We calculated formation energy, density of states near the Fermi level, mean nearest-neighbour distance and density for 9 crystals that contain selenium with PBEsol, using GPAW 26.7.0, and put the results in the table below.

```
crystal     structure  formation energy (eV/atom)  DOS within 0.2 eV of the Fermi level (states/eV per atom)  mean nearest-neighbour distance (Å)  density (g/cm³)
SiH2Se         P4/mmm                       0.186                                                        0.3                               1.8566            3.361
LiNiSe2S2        P2/m                      -0.453                                                        0.6                               2.2814            4.587
AlCuSe2        Pmn2_1                      -0.526                                                        0.0                               2.3598            4.778
Cu2PSe           R-3m                       0.038                                                        0.5                               2.4237            6.606
Zr2HfSe6        P-3m1                      -1.029                                                        0.3                               2.7646            6.813
Cd2SnTeSe2       Immm                      -0.384                                                        0.2                               2.8395            6.962
HfSnSe4         P-4m2                      -0.627                                                        0.2                               2.6475            6.985
In4Se         P-42_1c                      -0.059                                                        0.5                               2.9850            7.019
TaNb3Se6           Pm                      -0.896                                                        0.4                               2.5610            7.985
```

Roughly speaking, crystals with a larger mean nearest-neighbour distance tend to have a higher density too. One exception is Cd2SnTeSe2 against TaNb3Se6: Cd2SnTeSe2 has the larger mean nearest-neighbour distance (2.8395 Å versus 2.5610 Å), but its density is lower, 6.962 g/cm³ versus 7.985 g/cm³. Of all the crystals listed, In4Se comes out with the largest mean nearest-neighbour distance, 2.9850 Å, while SiH2Se has the smallest, 1.8566 Å.